Computed Fermi velocity, volume per atom and density of states near the Fermi level, crystals of space group P-3m1 that contain selenium

The table lists the Fermi velocity, volume per atom and density of states near the Fermi level of 8 crystals of space group P-3m1 that contain selenium, calculated with PBE in VASP.

<table>
<tr><th>crystal</th><th>mean Fermi velocity (×10⁵ m/s)</th><th>volume per atom (Å³)</th><th>DOS within 0.2 eV of the Fermi level (states/eV per atom)</th></tr>
<tr><td>CrAuSe2</td><td>3.86</td><td>20.0</td><td>0.247</td></tr>
<tr><td>ZnPtSe2</td><td>5.09</td><td>19.7</td><td>0.518</td></tr>
<tr><td>MnCrSe2</td><td>3.45</td><td>18.5</td><td>0.527</td></tr>
<tr><td>NiPtSe2</td><td>4.07</td><td>17.3</td><td>0.670</td></tr>
<tr><td>CrPtSe2</td><td>4.30</td><td>18.4</td><td>0.704</td></tr>
<tr><td>TiWSe2</td><td>3.82</td><td>16.9</td><td>0.742</td></tr>
<tr><td>TiMoSe2</td><td>3.50</td><td>17.0</td><td>0.778</td></tr>
<tr><td>FePtSe2</td><td>3.01</td><td>18.0</td><td>1.026</td></tr>
</table>

CrAuSe2 has the largest volume per atom in the table, 20.0 Å³. TiWSe2 has the smallest volume per atom, 16.9 Å³. Where the volume per atom is larger, the density of states near the Fermi level tends to be lower. The tendency does not hold for FePtSe2 against TiWSe2. With a volume per atom of 18.0 Å³ against 16.9 Å³, FePtSe2 still has a density of states near the Fermi level of 1.026 states/eV per atom, which is higher than the 0.742 states/eV per atom of TiWSe2. The mean volume per atom is 19.0 Å³ among the 3 crystals that contain chromium and 17.8 Å³ among the rest.